## Results for crystals that contain gallium: minimum direct gaps

The following table gives the minimum direct gaps of 6 crystals that contain gallium, as calculated in the unnamed code with r2SCAN. All calculations used structures that had been relaxed beforehand with LDA. The mean atomic mass column follows from the chemical formula and does not depend on the calculations.

| crystal | structure | mean atomic mass (u) | minimum direct gap (eV) |
|---|---|---|---|
| Ga2In3As2P3 | Imm2 | 72.7 | 1.02 |
| Ga2In2N3F3 | R3 | 46.8 | 1.22 |
| Ga2AsP | R3m | 61.3 | 1.55 |
| Y2ScGaN4 | R-3m | 43.6 | 1.76 |
| Ga2O3 | C2/m | 37.5 | 3.29 |
| ScAlGa2O6 | Cm | 30.7 | 4.27 |

- At the upper end of the minimum direct gap values is ScAlGa2O6, with 4.27 eV. At the lower end is Ga2In3As2P3, with 1.02 eV.
- In most cases, a larger minimum direct gap goes together with a lower mean atomic mass.
- Comparing Ga2AsP with Ga2In2N3F3 shows an exception. The minimum direct gap of Ga2AsP is larger (1.55 eV against 1.22 eV), while its mean atomic mass is higher (61.3 u against 46.8 u).